**Point defects in crystals that contain scandium: calculated maximum shift of a host atom, maximum gap near the Fermi level, defect formation energy and outward shift of the neighbours**

The table below lists the maximum shift of a host atom, maximum gap near the Fermi level, defect formation energy and outward shift of the neighbours of 11 point defects in crystals that contain scandium, calculated with PBEsol in the unnamed plane-wave code.

| crystal | crystal structure | defect | max. shift of a host atom (Å) | max. gap near the Fermi level (eV) | defect formation energy (eV) | mean outward shift of neighbours (Å) |
|---|---|---|---|---|---|---|
| ScAl3O6 | R3 | Al vacancy (site 1 of 3), cell of 39 atoms | 0.4 | 4.711 | 11.97 | 0.2 |
| Y3Sc2Al3O12 | Ia-3d | Sc-on-Y antisite, cell of 80 atoms | 0.1 | 4.149 | 0.98 | -0.1 |
| Y2Sc4O9 | R3 | Sc-on-Y antisite (7-fold site), cell of 60 atoms | 0.1 | 3.645 | 0.24 | -0.1 |
| ScTaO4 | P2/c | O vacancy (next to 2 Sc and 1 Ta), cell of 23 atoms | 0.1 | 2.915 | 6.78 | 0.0 |
| ScAlO3 | R3c | O vacancy, cell of 69 atoms | 0.0 | 2.658 | 6.61 | 0.0 |
| YSc2In2N5 | C2/m | Sc-on-In antisite, cell of 30 atoms | 0.1 | 1.294 | -4.34 | -0.1 |
| LaSc2S4I | P4/mmm | Sc vacancy, cell of 31 atoms | 0.1 | 1.217 | 7.43 | 0.1 |
| Sc2Al2InN5 | R3m | Al-on-In antisite, cell of 40 atoms | 0.1 | 0.814 | -2.77 | -0.1 |
| Sc3AlN4 | C2/m | Sc vacancy (site 1 of 2), cell of 31 atoms | 0.2 | 0.764 | 9.18 | 0.1 |
| ScNiSb | half-Heusler | Sb-on-Sc antisite, cell of 48 atoms | 0.1 | 0.266 | 3.22 | 0.0 |
| Y3Sc4InN8 | Pmmm | Y-on-Sc antisite, cell of 32 atoms | 0.1 | 0.234 | 0.22 | 0.1 |

There is a broad tendency for a higher defect formation energy to go with a larger outward shift of the neighbours. For the O vacancy in ScTaO4 and the Y-on-Sc antisite in Y3Sc4InN8 the pattern is reversed: the O vacancy in ScTaO4 has the higher defect formation energy (6.78 eV vs 0.22 eV) but the smaller outward shift of the neighbours (0.0 Å vs 0.1 Å). For the 3 entries that contain indium, the mean defect formation energy comes to -2.30 eV. For all other entries it is 5.80 eV.